Computed values of elastic constant C11, band gap and net spin moment per atom for crystals of space group Fm-3m that contain fluorine

For 6 crystals of space group Fm-3m that contain fluorine, the elastic constant C11, band gap and net spin moment per atom were calculated with PBE in the unnamed plane-wave code, and the results are collected in the following table.

```
crystal,C11 (GPa),band gap (eV),net moment per atom (μB)
Cs2CdMoF6,21,0.00,0.2
Cs2ZnMoF6,19,0.00,0.2
ZrNiF6,192,1.68,0.2
Cs2TlMoF6,59,1.80,0.3
Cs2NaMoF6,52,2.13,0.3
ZrMnF6,149,2.63,0.6
```

A tendency is seen for the band gap to increase with the net spin moment per atom: crystals with a larger net spin moment per atom mostly show a larger band gap.